## Surface energy and mean nearest-neighbour distance of films that contain aluminium

This page collects calculated surface energy and mean nearest-neighbour distance for 11 films that contain aluminium. The calculations were carried out in UPET at the PET-OMAD-S level.

| crystal | crystal structure | film | surface energy (J/m²) | mean nearest-neighbour distance (Å) |
|---|---|---|---|---|
| Sc4AlN5(010) | Immm | 4.4 Å | 1.183 | 2.0941 |
| AlInSbP(11-20) | P3m1 | 6.5 Å | 0.581 | 2.4602 |
| Al2CuAg(010) | Cm | 5.9 Å | 1.207 | 2.5394 |
| AlAu2(001) | I4/mmm | 17.4 Å | 1.438 | 2.7119 |
| TiNbAl6(010) | C2/m | 7.7 Å | 1.964 | 2.6746 |
| Al2CoRu(110) | Heusler | 6.2 Å | 2.419 | 2.4770 |
| LaTiAl4(11-20) | P6/mmm | 4.5 Å | 1.099 | 2.7808 |
| Al2NiPt(100) | Pmn2_1 | 4.1 Å | 1.716 | 2.4331 |
| Al2O3(0001) | R-3c | 17.4 Å | 1.783 | 1.8292 |
| AlCu2IN2(100) | I-4m2 | 7.6 Å | 0.372 | 1.9949 |
| Al2SbAs(11-20) | R3m | 6.3 Å | 0.658 | 2.4996 |

When the mean nearest-neighbour distance and the surface energy are compared across the table, no consistent relation is found. AlInSbP(11-20) and Al2NiPt(100) are almost alike in mean nearest-neighbour distance (2.4602 Å, 2.4331 Å) but clearly apart in surface energy (0.581 J/m², 1.716 J/m²). The mean nearest-neighbour distance of LaTiAl4(11-20), 2.7808 Å, is the largest value in the table. At the other end, 1.8292 Å is obtained for Al2O3(0001).